For 10 crystals that contain cadmium, we calculated effective hole mass and minimum direct gap with TASK as implemented in GPAW, and the results are collected below. Before these calculations, the crystal structures were relaxed with a different method, r2SCAN.

```
crystal      structure  hole mass (mₑ)  minimum direct gap (eV)
Ga2CdSnAs4       I-42m            0.11                     0.71
CdCuAgSnSe4        I-4            0.21                     0.37
Cd4TeSe2S           Cm            0.36                     1.76
CdP2            P2_1/c            0.37                     1.21
BeCdSeS           Pmm2            0.47                     2.97
ZnCdSeS           P3m1            0.49                     2.29
MgCdSeS           Pmm2            0.59                     3.29
Cd2SiGeN4          I-4            1.07                     2.58
MgCdO2            Pmmn            1.28                     3.09
MgHfCdGeO6          R3            1.93                     4.71
```

The minimum direct gap and the effective hole mass tend to go up together: where the minimum direct gap is larger, the effective hole mass is mostly larger as well. Look at Ga2CdSnAs4 and CdCuAgSnSe4 to see that the rule is not strict: Ga2CdSnAs4 has a larger minimum direct gap (0.71 eV against 0.37 eV), but a smaller effective hole mass (0.11 mₑ against 0.21 mₑ). Among the crystals that contain magnesium, 3 in number, the mean effective hole mass is 1.27 mₑ. For the other crystals it is 0.44 mₑ. The largest effective hole mass in the table belongs to MgHfCdGeO6 (1.93 mₑ), the smallest to Ga2CdSnAs4 (0.11 mₑ).